Below are calculated distance to the site's neighbours and density of states near the Fermi level for 14 gallium-doped crystals. The calculations used r2SCAN and ran in the unnamed plane-wave code.

```
crystal,crystal structure,defect,mean distance to neighbours (Å),DOS within 0.4 eV of the Fermi level (states/eV per atom)
Nb3Si,Pm-3n,"Ga-doped, cell of 32 atoms",2.894,1.03
Ti2Si3Ge,P2,"Ga-doped, cell of 36 atoms",2.705,0.36
Pt8Si5Ge3,Pm,"Ga-doped, cell of 32 atoms",2.688,0.24
PdPt3Si2Ge2,Pm,"Ga-doped, cell of 32 atoms",2.675,0.24
Al4CoAg,R-3m,"Ga-doped, cell of 24 atoms",2.618,0.42
TiAlCu2,Heusler,"Ga-doped, cell of 32 atoms",2.604,0.42
Al2NiRu,Heusler,"Ga-doped, cell of 32 atoms",2.532,0.34
Fe3Ge,Fm-3m,"Ga-doped, cell of 32 atoms",2.501,0.79
Al3Cu2,P-3m1,"Ga-doped, cell of 30 atoms",2.500,0.23
NiSi2,fluorite,"Ga-doped, cell of 24 atoms",2.383,0.22
Si4GeC3,P-43m,"Ga-doped, cell of 64 atoms",2.145,0.12
MoSiC2,P6_3mc,"Ga-doped, cell of 32 atoms",2.023,0.40
GeC,Imm2,"Ga-doped, cell of 30 atoms",2.001,0.24
WN,wurtzite,"Ga-doped, cell of 36 atoms",1.992,0.55
```

The density of states near the Fermi level and the distance to the site's neighbours vary here without a clear connection. On average, the distance to the site's neighbours is 2.056 Å for the 3 crystals that contain carbon, and 2.554 Å for the others.